The minimum direct gap, effective electron mass and mean nearest-neighbour distance of 19 crystals that contain bismuth are listed below. They were computed with VASP 6.6.1, using rev-vdW-DF2.

```
crystal	structure	minimum direct gap (eV)	electron mass (mₑ)	mean nearest-neighbour distance (Å)
NbSn2BiO6	R3	2.509	1.21	2.0759
BiSBr	Pnma	1.904	0.38	2.7781
BiBr3	C2/m	2.608	0.60	2.8912
In2GeBi2S7	P-3m1	0.921	0.28	2.6841
Ge2BiAsTe5	P3m1	0.406	0.10	2.9707
BiClO	P4/nmm	2.914	0.38	2.5785
GeBi2Te4	R-3m	0.501	0.12	3.0502
CuBiTeCl2	Cmcm	1.250	0.35	2.7368
TaSn2BiO6	Pmm2	1.706	0.60	2.0712
BiSCl	Pnma	1.855	0.76	2.7396
Cd3Bi2S2Cl8	C2/m	2.725	0.77	2.6224
BiBr	C2/m	0.572	0.17	2.9609
ScGeBi3S7	P3m1	0.893	0.24	2.6920
Zn3Bi2S2Cl8	C2/m	2.755	0.71	2.5589
Sc2BiBrO4	P4/mmm	2.400	0.87	2.1857
BiSI	Pnma	1.720	0.33	2.8309
CuBiSCl2	Cmcm	0.654	0.42	2.5606
AuBiCl4	Cmmm	0.864	0.44	2.6838
BiSbTeSe2	R3m	0.349	0.12	2.9290
```

- Most crystals with a larger effective electron mass also have a larger minimum direct gap. The rule is not strict.
- BiSCl and BiClO go against this tendency. The effective electron mass of BiSCl is larger, 0.76 mₑ against 0.38 mₑ. Yet its minimum direct gap is smaller, 1.855 eV against 2.914 eV.
- Of all crystals in the table, NbSn2BiO6 has the largest effective electron mass, at 1.21 mₑ. The smallest effective electron mass belongs to Ge2BiAsTe5, at 0.10 mₑ.
- Along BiSCl 0.76 mₑ, BiSBr 0.38 mₑ, BiSI 0.33 mₑ, one element is replaced by the next one down its group. Each step lowers the effective electron mass.
- Among the crystals, 4 contain oxygen. Their mean effective electron mass is 0.77 mₑ, against 0.39 mₑ for the rest.